# Table of arsenic vacancies with maximum shift of a host atom and outward shift of the neighbours

The table holds 15 arsenic vacancies. It lists their maximum shift of a host atom and outward shift of the neighbours. VASP was used to compute these with PBEsol.

| crystal | crystal structure | defect | max. shift of a host atom (Å) | mean outward shift of neighbours (Å) |
|---|---|---|---|---|
| Al2GaIn2As5 | R3m | As vacancy (next to 3 Ga and 1 In), cell of 29 atoms | 1.1 | −0.24 |
| Al2In3As3P2 | R3m | As vacancy (site 2 of 3), cell of 29 atoms | 0.7 | −0.22 |
| Ga5As3P2 | Imm2 | As vacancy (site 1 of 2), cell of 29 atoms | 0.5 | −0.24 |
| GaInAsN | P3m1 | As vacancy (next to 4 In), cell of 31 atoms | 0.3 | −0.25 |
| Ga4In2As5P | Pmm2 | As vacancy (site 1 of 3), cell of 23 atoms | 1.0 | −0.19 |
| Al7Sb2As2P3 | R3m | As vacancy (site 2 of 2), cell of 55 atoms | 0.6 | −0.38 |
| In3AsP2 | I-4m2 | As vacancy, cell of 29 atoms | 0.4 | −0.36 |
| Ga4InAs5 | R3m | As vacancy (site 3 of 5), cell of 29 atoms | 0.5 | −0.25 |
| NaZnAs | P4/nmm | As vacancy, cell of 23 atoms | 0.2 | −0.15 |
| AlInAs2 | R3m | As vacancy (next to 1 Al and 3 In), cell of 31 atoms | 0.3 | −0.24 |
| Ga4Sb3As | R3m | As vacancy, cell of 31 atoms | 1.2 | −0.33 |
| In5As3P2 | R3m | As vacancy (site 1 of 3), cell of 29 atoms | 0.4 | −0.33 |
| In3SbAs2 | I-4m2 | As vacancy, cell of 29 atoms | 0.6 | −0.28 |
| RuAsP | Pmn2_1 | As vacancy, cell of 23 atoms | 0.3 | 0.15 |
| In4SbAs3 | P-43m | As vacancy, cell of 31 atoms | 0.6 | −0.36 |

The outward shift of the neighbours ranges from −0.38 Å to 0.15 Å. The low end is the As vacancy in Al7Sb2As2P3. The high end is the As vacancy in RuAsP. There is no clear trend of the outward shift of the neighbours with the maximum shift of a host atom in this table.